# The volume per atom and formation energy of crystals of space group P4/mmm that contain oxygen, calculated

The table gives volume per atom and formation energy for 9 crystals of space group P4/mmm that contain oxygen, calculated with SevenNet-0+D3(BJ) in SevenNet 0.13.0. The column of mean atomic mass needs no calculation, only the formula.

```
crystal    volume per atom (Å³)  formation energy (eV/atom)  mean atomic mass (u)
NaTi2BiO6                11.637                     -2.4961                 42.37
Sr2TiSnO6                12.828                     -2.8118                 43.78
Sr2HfTiO6                13.004                     -3.3704                 49.76
NaHf2BiO6                13.614                     -2.6944                 68.49
Ba2HfTiO6                13.782                     -3.3578                 59.70
Ba2ZrTiO6                13.999                     -3.2774                 50.97
NaZr2BiO6                14.111                     -2.5099                 51.04
BaSrHf2O6                14.287                     -3.5040                 67.79
Ba2ZrHfO6                14.880                     -3.4342                 64.04
```

A larger volume per atom tends to go with a higher mean atomic mass, though not in every case. Not every pair follows the tendency. NaZr2BiO6 has a larger volume per atom than NaHf2BiO6 (14.111 Å³ and 13.614 Å³), but its mean atomic mass is lower (51.04 u and 68.49 u). Along NaTi2BiO6 11.637 Å³, NaZr2BiO6 14.111 Å³, NaHf2BiO6 13.614 Å³ only one element changes, moving down its group. The volume per atom does not follow a single direction.